# Density of states near the Fermi level and mean nearest-neighbour distance across crystals that contain rhenium

Take 10 crystals that contain rhenium. Their density of states near the Fermi level and mean nearest-neighbour distance, as listed below, were obtained from r2SCAN calculations in VASP.

| crystal | structure | DOS within 0.2 eV of the Fermi level (states/eV per atom) | mean nearest-neighbour distance (Å) |
|---|---|---|---|
| IrRe3 | I4/mmm | 0.700 | 2.740 |
| ReSnTe4 | P2/m | 0.439 | 2.729 |
| Ta3Re7 | P3m1 | 0.842 | 2.716 |
| Ga2Re | P6_3/mmc | 0.333 | 2.494 |
| TaRe2WP4 | Amm2 | 0.429 | 2.446 |
| Na4ReSN2 | P4/mmm | 0.175 | 2.321 |
| Re3B | Cmcm | 0.533 | 2.228 |
| YRe2SiC | Cmcm | 0.424 | 2.202 |
| AlRe2B2 | Cmmm | 0.274 | 2.120 |
| ReMoO6 | P4/mmm | 0.160 | 1.878 |

In the table, IrRe3 has the largest mean nearest-neighbour distance. That value is 2.740 Å. At the other end sits ReMoO6, with 1.878 Å. Now compare the mean nearest-neighbour distance with the density of states near the Fermi level. Crystals whose mean nearest-neighbour distance is larger mostly have a higher density of states near the Fermi level too. This is a tendency, not a strict rule. Ga2Re and Re3B break the pattern. The mean nearest-neighbour distance of Ga2Re is larger: 2.494 Å against 2.228 Å. But its density of states near the Fermi level is lower: 0.333 states/eV per atom against 0.533 states/eV per atom. Compare ReSnTe4 and Ta3Re7. Their mean nearest-neighbour distance is nearly the same, 2.729 Å and 2.716 Å. Their density of states near the Fermi level is clearly different, 0.439 states/eV per atom and 0.842 states/eV per atom.